Distance to the site's neighbours, maximum gap near the Fermi level and change in volume per atom computed for point defects in crystals that contain selenium

Calculated quantities: distance to the site's neighbours, maximum gap near the Fermi level and change in volume per atom. Set: 15 point defects in crystals that contain selenium. Method: r2SCAN. Program: unnamed code.

```
crystal      crystal structure                      defect  mean distance to neighbours (Å)  max. gap near the Fermi level (eV)  change in volume (%)
Zn3CdTe2SeS                 Cm  Br-doped, cell of 32 atoms                           2.8413                               1.262                 3.119
Na2H6SeSO10                 P1   K-doped, cell of 40 atoms                           2.6631                               4.789                 5.608
GaCuSe2                  I-42d  Cr-doped, cell of 32 atoms                           2.5280                               0.253                 1.492
PbSe                 rock salt                     3.7% Na                           3.0751                               0.752                -1.079
BeCd3Se2S2                Cmm2  Ga-doped, cell of 32 atoms                           2.4279                               1.509                 2.954
MnCdSe2                     Cm   S-doped, cell of 32 atoms                           2.5150                               1.441                -0.856
GaAgSe2                  I-42d  Sb-doped, cell of 40 atoms                           2.6424                               0.567                 0.939
Cs2SeBr6                 Fm-3m  Ba-doped, cell of 36 atoms                           3.6551                               1.948                -3.572
ZnSe                  wurtzite  Ag-doped, cell of 36 atoms                           2.5843                               1.705                 0.742
K3NaSe2O8                P-3m1  Te-doped, cell of 42 atoms                           1.8144                               4.080                 1.742
Bi2SeO2                 I4/mmm   C-doped, cell of 25 atoms                           3.6499                               0.894                 4.881
Pb6Te2Se3S                C2/m                    16.7% Cl                           3.2223                               0.726                 0.481
GeSe2                    I-42d   S-doped, cell of 48 atoms                           2.2444                               2.007                -0.443
Mg3Zn3SeS5                P3m1  Li-doped, cell of 36 atoms                           2.4678                               2.639                -0.044
Ga2AgAsSe2               I-4m2  Sn-doped, cell of 30 atoms                           2.7077                               0.208                 2.176
```

Change in volume per atom ranges from -3.572 % for Ba-doped Cs2SeBr6 to 5.608 % for K-doped Na2H6SeSO10. The values of maximum gap near the Fermi level and change in volume per atom in the table are not related in a clear way.